In this example we consider 7 crystals of four elements. For each of them the refractive index at 193 nm, onset of strong absorption, reflectance at 589 nm and extinction coefficient at 193 nm were calculated at the r2SCAN level using VASP 6.6.1, and the results are collected in the following table. It should be mentioned that the crystal structures were taken from an earlier relaxation with PBEsol.

```
crystal,refractive index at 193 nm,onset of absorption above 10 per μm (eV),reflectance at 589 nm (%),extinction coefficient at 193 nm
ZrZnCu2Se4 (I-42m),1.6,1.959,38,1.51
ZrZnAg2Se4 (I-42m),1.9,2.365,30,1.33
Lu2NbVO8 (C2),2.3,3.484,17,0.97
LaLu4Y3O12 (Pm),2.7,5.419,13,0.76
LaLu2YO6 (Pmn2_1),2.6,5.264,13,0.69
KNa3H4S4 (P1),2.2,5.587,6,0.56
K3NaH4S4 (P1),2.0,5.425,6,0.55
```

When we compare reflectance at 589 nm and onset of strong absorption, we find that they tend to move in opposite directions: a higher reflectance at 589 nm mostly goes with a lower onset of strong absorption.